## Crystals of space group P3m1 that contain selenium: band gap, volume per atom and density

For this table we took 9 crystals of space group P3m1 that contain selenium and ran PBE calculations in the unnamed code to get their band gap, volume per atom and density. The mean atomic mass in the table was not a calculated result. It followed directly from the formula.

\begin{tabular}{lrrrr}
\hline
crystal & mean atomic mass (u) & band gap (eV) & volume per atom (Å³) & density (g/cm³) \\
\hline
ZnBe4Se & 30.07 & 0.0 & 14.0 & 3.571 \\
Be3Se2O & 33.50 & 1.3 & 13.9 & 3.992 \\
Zn4SeS3 & 54.58 & 1.5 & 21.0 & 4.316 \\
Mg5CdSe6 & 58.98 & 1.7 & 27.4 & 3.574 \\
Zn3Se2S & 64.36 & 1.3 & 22.4 & 4.773 \\
ZnSe7 & 77.27 & 0.0 & 24.7 & 5.189 \\
ScInTeSe & 91.59 & 0.0 & 29.1 & 5.220 \\
Nb2WSe5 & 95.56 & 0.0 & 22.7 & 6.985 \\
Cd3TeSe2 & 103.80 & 0.1 & 31.8 & 5.415 \\
\hline
\end{tabular}

- As a tendency rather than a strict rule, the crystals with the higher mean atomic masses also had the larger volumes per atom.
- An exception we marked was Nb2WSe5. Its mean atomic mass of 95.56 u was higher than the 58.98 u of Mg5CdSe6, but its volume per atom of 22.7 Å³ came out smaller than the 27.4 Å³ of Mg5CdSe6.
- Looking down the volume per atom column, Cd3TeSe2 came out on top with 31.8 Å³, while Be3Se2O was at the other end with 13.9 Å³.

Volumes from PBE are usually a bit larger than measured ones, and the densities correspondingly a bit too low.